The values in this table were calculated, not taken from elsewhere: density of states near the Fermi level and work function for 11 films that contain gold, from PBEsol runs in GPAW 26.7.0. The structures were not relaxed in these runs, as that had already been done with PBE.

```json
[
  {"crystal": "Au2Pd3(001)", "crystal structure": "–", "film": "10 Å, Au at the surface", "DOS within 0.2 eV of the Fermi level (states/eV per atom)": 1.292, "work function (eV)": 5.4},
  {"crystal": "CuAu(11-20)", "crystal structure": "WC type", "film": "8.6 Å", "DOS within 0.2 eV of the Fermi level (states/eV per atom)": 0.342, "work function (eV)": 4.9},
  {"crystal": "InAuPdPt(110)", "crystal structure": "Pmm2", "film": "4.8 Å", "DOS within 0.2 eV of the Fermi level (states/eV per atom)": 0.370, "work function (eV)": 4.9},
  {"crystal": "ZnAuGe2(010)", "crystal structure": "Pmn2_1", "film": "13.0 Å", "DOS within 0.2 eV of the Fermi level (states/eV per atom)": 0.331, "work function (eV)": 4.4},
  {"crystal": "ScAuGe(100)", "crystal structure": "P4/nmm", "film": "7.1 Å", "DOS within 0.2 eV of the Fermi level (states/eV per atom)": 0.716, "work function (eV)": 3.8},
  {"crystal": "AuPt(10-10)", "crystal structure": "R-3m", "film": "4.9 Å", "DOS within 0.2 eV of the Fermi level (states/eV per atom)": 0.996, "work function (eV)": 5.8},
  {"crystal": "AgAu5(100)", "crystal structure": "–", "film": "14 Å, Au at the surface", "DOS within 0.2 eV of the Fermi level (states/eV per atom)": 0.280, "work function (eV)": 5.0},
  {"crystal": "CoAuAs2S2(100)", "crystal structure": "P2_1", "film": "17.6 Å", "DOS within 0.2 eV of the Fermi level (states/eV per atom)": 0.532, "work function (eV)": 4.7},
  {"crystal": "In2Au(100)", "crystal structure": "P4/nmm", "film": "8.9 Å", "DOS within 0.2 eV of the Fermi level (states/eV per atom)": 0.432, "work function (eV)": 4.2},
  {"crystal": "In4AuPt(11-20)", "crystal structure": "R-3m", "film": "4.6 Å", "DOS within 0.2 eV of the Fermi level (states/eV per atom)": 0.525, "work function (eV)": 4.2},
  {"crystal": "AgAu(101)", "crystal structure": "P4/mmm", "film": "7.2 Å", "DOS within 0.2 eV of the Fermi level (states/eV per atom)": 0.330, "work function (eV)": 4.9}
]
```

Of all the crystals in the table, Au2Pd3(001) came out with the highest density of states near the Fermi level, 1.292 states/eV per atom, while AgAu5(100) came out with the lowest density of states near the Fermi level, 0.280 states/eV per atom. Plotting the work function against the density of states near the Fermi level for these crystals gave no clear pattern.